Computed band gap, work function and mean nearest-neighbour distance in films with (001) faces

Here I collect 8 films with (001) faces together with their band gap, work function and mean nearest-neighbour distance. All values come from my own PBE+D3 calculations in CP2K 2026.2.

```
crystal,crystal structure,film,band gap (eV),work function (eV),mean nearest-neighbour distance (Å)
LaSi(001),Pnma,11.9 Å,0.0,3.122,2.78
CuAuSn2(001),Pnnm,8.6 Å,0.0,4.470,2.70
LiAg2(001),P2/m,20.2 Å,0.0,3.431,2.74
LaB12(001),Fm-3m,11.4 Å,0.0,4.875,1.79
Sr2CuO3(001),Immm,12.7 Å,0.0,2.052,2.16
MgCuO2(001),–,"8 Å, Cu at the surface",0.0,5.199,2.08
Ge5Pb(001),C2/m,9.8 Å,0.0,4.166,2.56
GeO2(001),I4_1/amd,9.1 Å,0.0,6.872,1.91
```

- I find the largest mean nearest-neighbour distance for LaSi(001), at 2.78 Å, and the smallest for LaB12(001), at 1.79 Å.
- If I compare two crystals from the table, the one with the larger work function more often than not has the smaller mean nearest-neighbour distance.
- Not every pair fits. For CuAuSn2(001) and Sr2CuO3(001) the work function is 4.470 eV and 2.052 eV, the mean nearest-neighbour distance 2.70 Å and 2.16 Å, so CuAuSn2(001) has the larger mean nearest-neighbour distance in spite of its larger work function.